Below are 9 point defects in crystals that contain arsenic. Their defect formation energy and maximum shift of a host atom come from calculations with LDA, run in GPAW.

| crystal | crystal structure | defect | defect formation energy (eV) | max. shift of a host atom (Å) |
|---|---|---|---|---|
| GaIn2As3 | I-4m2 | As vacancy (next to 2 Ga and 2 In), cell of 29 atoms | 2.66 | 0.612 |
| Al2GaAs3 | P3m1 | As vacancy (next to 4 Al), cell of 23 atoms | 3.76 | 0.480 |
| InAs | zinc blende | In vacancy, cell of 31 atoms | 2.93 | 0.420 |
| K5AuAsP | P6_3mc | Au-on-P antisite, cell of 32 atoms | 1.51 | 0.311 |
| Al4GaAsP4 | Cm | Ga interstitial, cell of 31 atoms | 3.01 | 0.243 |
| GaAs | zinc blende | As-on-Ga antisite, cell of 32 atoms | 1.49 | 0.125 |
| Al2Ga4As3P3 | P3m1 | P-on-Al antisite (next to 4 P), cell of 36 atoms | 2.78 | 0.111 |
| Al6As5P | P3m1 | P-on-As antisite (site 4 of 5), cell of 36 atoms | −0.26 | 0.064 |
| Ga5As4P | R3m | P-on-As antisite (site 4 of 4), cell of 30 atoms | −0.13 | 0.059 |

For the maximum shift of a host atom, the two ends of the range are the As vacancy in GaIn2As3 and the P-on-As antisite in Ga5As4P. The As vacancy in GaIn2As3 sits at the top with 0.612 Å, and the P-on-As antisite in Ga5As4P sits at the bottom with 0.059 Å. For most crystals here, the defect formation energy and the maximum shift of a host atom change in the same direction. A higher defect formation energy usually comes with a larger maximum shift of a host atom. Not every pair fits. Compare the Ga interstitial in Al4GaAsP4 (defect formation energy 3.01 eV, maximum shift of a host atom 0.243 Å) with the As vacancy in GaIn2As3 (defect formation energy 2.66 eV, maximum shift of a host atom 0.612 Å). The defect formation energy is higher for the Ga interstitial in Al4GaAsP4, and yet the maximum shift of a host atom is smaller. A further exception comes from the P-on-Al antisite in Al2Ga4As3P3 and the Au-on-P antisite in K5AuAsP. Here the P-on-Al antisite in Al2Ga4As3P3 has a higher defect formation energy of 2.78 eV, while the Au-on-P antisite in K5AuAsP has 1.51 eV. Even so, the maximum shift of a host atom of the P-on-Al antisite in Al2Ga4As3P3 is smaller: 0.111 Å against 0.311 Å.